Results for elemental crystals: volume per atom and density

This table holds calculated volume per atom and density for 10 elemental crystals. The method was revPBE, run in VASP.

| crystal | volume per atom (Å³) | density (g/cm³) |
|---|---|---|
| Pb (P6_3/mmc) | 32.86 | 10.47 |
| Lu (bcc) | 30.73 | 9.46 |
| In (C2/c) | 28.50 | 6.69 |
| Nb (diamond) | 26.31 | 5.86 |
| Ga (Cmce) | 20.93 | 5.53 |
| Ge (P4/mmm) | 24.69 | 4.88 |
| Ga (diamond) | 26.28 | 4.41 |
| Si (P6/mmm) | 15.14 | 3.08 |
| Sc (I4/mmm) | 25.47 | 2.93 |
| Li (P6/mmm) | 20.82 | 0.55 |

In volume per atom, Pb leads the table with 32.86 Å³. Si comes last with 15.14 Å³. In most pairs of crystals, the one with the higher density also has the larger volume per atom. Check Ga (Cmce) and Ga (diamond) for yourself. Ga (Cmce) has the higher density (5.53 g/cm³, against 4.41 g/cm³ for Ga (diamond)), yet its volume per atom (20.93 Å³) is smaller than that of Ga (diamond) (26.28 Å³). The density depends only on mass and volume per atom. It is the mean atomic mass divided by the volume per atom. In u and Å³, the factor 1.6605 turns this into g/cm³.

revPBE usually places volumes a little above measurement. The densities end up a little too low.